For 6 crystals of space group P6_3mc, the lattice parameters a were calculated with PBE using the unnamed plane-wave code and are given below. The column with the mean atomic mass follows from the formula alone.

```
crystal,mean atomic mass (u),a (Å)
SiC,20,3.10
SnCl,77,3.50
SnS2,61,3.70
ZnS,49,3.85
CdI2,122,4.33
PbI2,154,4.67
```

Among these crystals, the lattice parameter a is largest for PbI2, at 4.67 Å, and smallest for SiC, at 3.10 Å. In general, the mean atomic mass is higher where the lattice parameter a is larger. ZnS does not follow this tendency: its lattice parameter a is larger than that of SnCl (3.85 Å compared with 3.50 Å), yet its mean atomic mass is lower (49 u compared with 77 u).